# Point defects in crystals that contain tungsten, substitution energy, change in volume per atom and distance to the site's neighbours

For 12 point defects in crystals that contain tungsten, we calculated the substitution energy, change in volume per atom and distance to the site's neighbours with PBEsol, using the unnamed plane-wave code. The results are collected in the following table.

\begin{tabular}{lrrrrr}
\hline
crystal & crystal structure & defect & substitution energy (eV) & change in volume (\%) & mean distance to neighbours (Å) \\
\hline
W4Mo & Fmmm & Hf-doped, cell of 35 atoms & -0.2 & 0.6 & 2.7712 \\
ThWB4 & Cmmm & Y-doped, cell of 24 atoms & -0.2 & -1.5 & 2.8670 \\
TaWC & P3m1 & O-doped, cell of 27 atoms & -0.1 & 0.1 & 2.1973 \\
Ir3W & P6\_3/mmc & Ru-doped, cell of 24 atoms & 0.0 & -0.2 & 2.7133 \\
W & Pm-3n & Ta-doped, cell of 32 atoms & 0.1 & 0.4 & 2.8320 \\
WP2 & Cmc2\_1 & S-doped, cell of 36 atoms & 0.3 & 0.0 & 2.1631 \\
RuWO4 & P-42\_1m & F-doped, cell of 24 atoms & 0.7 & 1.6 & 2.1394 \\
Ta2NbWMo2 & Cmm2 & Sn-doped, cell of 24 atoms & 0.8 & 0.8 & 2.8118 \\
WMo2Si6 & C222 & P-doped, cell of 36 atoms & 1.0 & 0.0 & 2.6062 \\
WSiC2 & R3m & Ga-doped, cell of 28 atoms & 1.1 & 1.4 & 2.0426 \\
W4Si5Ge3 & Amm2 & Sn-doped, cell of 24 atoms & 1.2 & 2.0 & 2.7441 \\
W2MoSi5Ge & Cm & Pb-doped, cell of 36 atoms & 3.1 & 2.0 & 2.7399 \\
\hline
\end{tabular}

Splitting the table helps here: the 4 crystals that contain silicon have an average change in volume per atom of 1.4 %, the other crystals one of 0.2 %. In most cases, the crystal with the higher substitution energy also has the larger change in volume per atom. S-doped WP2 and Hf-doped W4Mo go against this tendency. With a substitution energy of 0.3 eV, S-doped WP2 is above Hf-doped W4Mo (-0.2 eV), while the change in volume per atom of S-doped WP2, 0.0 %, is smaller than that of Hf-doped W4Mo, 0.6 %. Compare P-doped WMo2Si6 with Ta-doped W as well: with 1.0 eV against 0.1 eV, P-doped WMo2Si6 has the higher substitution energy, but with 0.0 % against 0.4 %, its change in volume per atom is smaller.